Volume per atom, band gap and density for a set of crystals that contain copper: calculated values

The table below lists the volume per atom, band gap and density of 8 crystals that contain copper, calculated with r2SCAN0 in VASP 6.6.1. The column for mean atomic mass is computed from the formula of each crystal and is independent of the method used.

```
crystal,volume per atom (Å³),band gap (eV),mean atomic mass (u),density (g/cm³)
InCuSe2 (I-42d),24.42,1.762,84,5.72
CuBSe2 (I-42d),16.77,3.225,58,5.75
Cu2Se (Pn-3m),23.46,3.844,69,4.86
ZnCu2GeSe2S2 (Fmm2),20.06,2.181,61,5.04
In2CuAgSe4 (I-4),26.21,1.754,90,5.68
AlCuTe2 (I-42d),27.25,3.186,86,5.27
Cu2HgSiSe4 (I-42m),22.33,1.897,84,6.24
TlCu2BSe4 (I-4),20.83,1.906,82,6.56
```

There is a general tendency for the band gap to be smaller in crystals with a higher mean atomic mass. Not every pair follows the trend, however. AlCuTe2 has a higher mean atomic mass than TlCu2BSe4, with 86 u compared with 82 u, but its band gap of 3.186 eV is larger than the 1.906 eV of TlCu2BSe4. The band gap ranges from 1.754 eV for In2CuAgSe4 to 3.844 eV for Cu2Se.